Below you will find 6 crystals of space group F-43m. Their Fermi velocity, degree of spin polarisation near the Fermi level and density of states near the Fermi level were calculated with PW91, and FLEUR was the program used. Before these calculations, the crystal structures had been relaxed with PBEsol. The mean atomic mass in the table is not a calculated result. It follows directly from the chemical formula.

```
crystal   mean Fermi velocity (×10⁵ m/s)  degree of spin polarisation (%)  mean atomic mass (u)  DOS within 0.2 eV of the Fermi level (states/eV per atom)
MnAgPtPb                             6.0                            23.75                141.27                                                       0.43
MnAgPtSn                             6.3                             7.28                119.15                                                       0.38
MnAgPtGe                             5.7                             2.10                107.63                                                       0.36
MnGaAgPt                             6.4                            24.66                106.90                                                       0.45
MnAlAgPt                             6.3                            27.70                 96.22                                                       0.45
Co2NiSn                              1.8                            69.09                 73.82                                                       1.54
```

As a general pattern, the density of states near the Fermi level tends to be higher where the degree of spin polarisation near the Fermi level is higher. Some crystals may not follow it. The highest degree of spin polarisation near the Fermi level belongs to Co2NiSn, at 69.09 %. At the other end sits MnAgPtGe, whose degree of spin polarisation near the Fermi level of 2.10 % is the lowest in the table. A clear trend appears in MnAgPtGe 2.10 %, MnAgPtSn 7.28 %, MnAgPtPb 23.75 %. Going down the group for the one element that changes, the degree of spin polarisation near the Fermi level goes up at every step.